The table below lists the maximum atomic spin moment and formation energy of 12 crystals that contain nickel, as calculated with PBE in VASP. No calculation is needed for the mean atomic mass, which is determined by the formula of each crystal.

<table>
<tr><th>crystal</th><th>mean atomic mass (u)</th><th>max. spin moment of an atom (μB)</th><th>formation energy (eV/atom)</th></tr>
<tr><td>Co2NiC (I-42m)</td><td>47.14</td><td>1.4</td><td>0.275</td></tr>
<tr><td>Mn2Be6FeNi20 (Fm-3m)</td><td>48.06</td><td>3.4</td><td>-0.108</td></tr>
<tr><td>MnCoNi2 (F-43m)</td><td>57.81</td><td>3.2</td><td>0.056</td></tr>
<tr><td>Zr4Ni2P5 (P-3m1)</td><td>57.92</td><td>0.0</td><td>-1.186</td></tr>
<tr><td>Sc6Ga16Ni7 (Fm-3m)</td><td>61.94</td><td>0.0</td><td>-0.520</td></tr>
<tr><td>Co3Ni2Ru (P3m1)</td><td>65.88</td><td>1.7</td><td>0.079</td></tr>
<tr><td>YGa4Ni (Cmcm)</td><td>71.08</td><td>0.0</td><td>-0.537</td></tr>
<tr><td>Fe2Ni6Pd3Pt (Pmm2)</td><td>81.52</td><td>3.1</td><td>-0.048</td></tr>
<tr><td>HfFeNi (Imma)</td><td>97.68</td><td>1.6</td><td>-0.357</td></tr>
<tr><td>NiPd2Sb (Pmma)</td><td>98.32</td><td>0.0</td><td>-0.256</td></tr>
<tr><td>CrCd2NiPt2 (R3m)</td><td>120.94</td><td>3.4</td><td>0.204</td></tr>
<tr><td>SrNiAu2As (P4/nmm)</td><td>123.03</td><td>0.0</td><td>-0.460</td></tr>
</table>

On the whole, a larger maximum atomic spin moment is accompanied by a higher formation energy, though some exceptions occur. If Mn2Be6FeNi20 is compared with Co2NiC, the tendency is seen to be reversed. The maximum atomic spin moment of Mn2Be6FeNi20 (3.4 μB) is larger than that of Co2NiC (1.4 μB), whereas its formation energy (-0.108 eV/atom) is lower than that of Co2NiC (0.275 eV/atom).